**Crystals that contain gallium compared by Poisson's ratio and elastic constant C44**

Below are 16 crystals that contain gallium with their Poisson's ratio and elastic constant C44, all calculated with PBE+D3(BJ) using VASP 6.6.1.

| crystal | Poisson's ratio | C44 (GPa) |
|---|---|---|
| Ga3P3H2 (R3m) | 0.1676 | 29 |
| GaP (zinc blende) | 0.2375 | 68 |
| GaS (R-3m) | 0.2427 | 11 |
| GaAs (zinc blende) | 0.2431 | 54 |
| Ga2SeS (P-3m1) | 0.2436 | 10 |
| GaSe (P6_3/mmc) | 0.2437 | 10 |
| AlGaSeS (P3m1) | 0.2470 | 9 |
| Ga4Te3S (P3m1) | 0.2504 | 10 |
| Ga3InSe2S2 (P3m1) | 0.2506 | 10 |
| GaIn3Te4 (P3m1) | 0.2513 | 12 |
| Ga3InSeS3 (P3m1) | 0.2516 | 9 |
| GaIn3S4 (P3m1) | 0.2537 | 11 |
| Ga2TeSe (P6_3mc) | 0.2539 | 9 |
| GaInTeSe (P-3m1) | 0.2597 | 10 |
| GaBAsN (P-6m2) | 0.2604 | 7 |
| GaIn3TeSe3 (P3m1) | 0.2697 | 9 |

The Poisson's ratio ranges from 0.1676 for Ga3P3H2 to 0.2697 for GaIn3TeSe3. As a tendency, the Poisson's ratio is lower where the elastic constant C44 is higher. GaIn3Te4 and Ga2SeS go against it. Although the elastic constant C44 of GaIn3Te4 (12 GPa) is higher than that of Ga2SeS (10 GPa), its Poisson's ratio (0.2513) is higher than the 0.2436 of Ga2SeS.